**Point defects in crystals that contain platinum: calculated distance to the site's neighbours and change in volume per atom**

The table lists the distance to the site's neighbours and change in volume per atom of 11 point defects in crystals that contain platinum. All values were calculated with PET-OMat-S in UPET.

\begin{tabular}{lrrrr}
\hline
crystal & crystal structure & defect & mean distance to neighbours (Å) & change in volume (\%) \\
\hline
Au3Pt4 & R-3m & 6.25\% Pd & 2.844 & -0.1 \\
PdPtSi2 & Pmc2\_1 & 12.5\% As, +2.4\% biaxial strain in the (010) plane & 2.691 & 1.2 \\
Ni4PdPt2 & R3m & 25\% Al & 2.628 & 2.8 \\
PdPt3Si4 & Pm & 6.25\% As & 2.703 & 1.0 \\
LaGa2Pt3 & P6/mmm & 25\% Al & 2.586 & -0.3 \\
NiPt3Si4 & Pm & 12.5\% Sb & 2.723 & 4.7 \\
MnPt7 & Fm-3m & Fe-doped, cell of 32 atoms & 2.778 & -0.2 \\
Pt & fcc & Cu-doped, cell of 27 atoms & 2.766 & -0.8 \\
PtN2 & Pa-3 & Te-doped, cell of 24 atoms & 2.243 & 4.2 \\
Pt3IrSi4 & Pm & Sb-doped, cell of 32 atoms & 2.728 & 2.3 \\
PdPtTeS & Pmm2 & 12.5\% Sb & 2.573 & -0.2 \\
\hline
\end{tabular}

The change in volume per atom varies without a clear dependence on the distance to the site's neighbours. Of the crystals listed, NiPt3Si4 with 12.5% Sb has the largest change in volume per atom, at 4.7 %. The smallest change in volume per atom belongs to Cu-doped Pt, at -0.8 %.